Data for crystals of space group R-3m that contain oxygen: density, band gap and volume per atom

For 13 crystals of space group R-3m that contain oxygen, the density, band gap and volume per atom were calculated with PBEsol, using GPAW. The values are given in the table below.

| crystal | density (g/cm³) | band gap (eV) | volume per atom (Å³) |
|---|---|---|---|
| Hf2NO | 13.95 | 0.00 | 11.515 |
| CoPtO2 | 11.70 | 0.00 | 10.144 |
| NaWO2 | 9.65 | 0.00 | 10.274 |
| CdCoO2 | 7.73 | 0.00 | 10.926 |
| CuPdO2 | 7.60 | 0.00 | 11.026 |
| CaTa4Sn3O14 | 7.58 | 1.21 | 13.377 |
| NiO | 7.08 | 0.73 | 8.761 |
| Mn2TeO | 6.97 | 0.00 | 15.101 |
| BaGeO3 | 6.56 | 1.86 | 13.051 |
| NaRhO2 | 6.05 | 1.16 | 10.831 |
| Y4HfSi3O14 | 5.91 | 3.89 | 10.761 |
| NaYO2 | 4.39 | 4.41 | 13.616 |
| Mg3P2O8 | 3.44 | 4.69 | 9.767 |

For most entries, a higher density is accompanied by a smaller band gap. This does not hold for CaTa4Sn3O14 and Mn2TeO. The density of CaTa4Sn3O14 is higher (7.58 g/cm³ against 6.97 g/cm³), but its band gap is larger (1.21 eV against 0.00 eV).